The values of mean nearest-neighbour distance and formation energy in this table are calculated, not measured. They come from SevenNet-0 runs in SevenNet for 9 crystals that contain aluminium. The mean atomic mass is not a calculated result. It follows from the formula.

```
crystal,mean nearest-neighbour distance (Å),formation energy (eV/atom),mean atomic mass (u)
Li3AlGa2SO5 (P1),1.99,-1.9486,24.9
K2AlAuI6 (P4/mmm),3.01,-0.9055,106.4
TaAlO4 (Pbcn),1.91,-2.9597,45.3
AlGa5Sb6 (Cm),2.69,-0.1486,92.2
LiAl (Fd-3m),2.75,-0.1817,17.0
LuAlO3 (P-3m1),2.09,-2.9930,50.0
YAl2GaO6 (R32),1.96,-2.7235,30.9
Al5As3P2 (R3m),2.42,-0.5531,42.2
LaAl2Ga2 (I4/mmm),2.73,-0.5095,66.5
```

A larger mean nearest-neighbour distance usually goes with a higher formation energy here. This is a tendency, not a strict rule. K2AlAuI6 and AlGa5Sb6 do not fit the tendency. The mean nearest-neighbour distance is 3.01 Å for K2AlAuI6 and 2.69 Å for AlGa5Sb6. The formation energy is -0.9055 eV/atom for K2AlAuI6 and -0.1486 eV/atom for AlGa5Sb6, so the formation energy of K2AlAuI6 is lower. The 4 crystals that contain oxygen have a mean formation energy of -2.6562 eV/atom. The others have a mean of -0.4597 eV/atom. AlGa5Sb6 has the highest formation energy in the table, at -0.1486 eV/atom. LuAlO3 has the lowest, at -2.9930 eV/atom.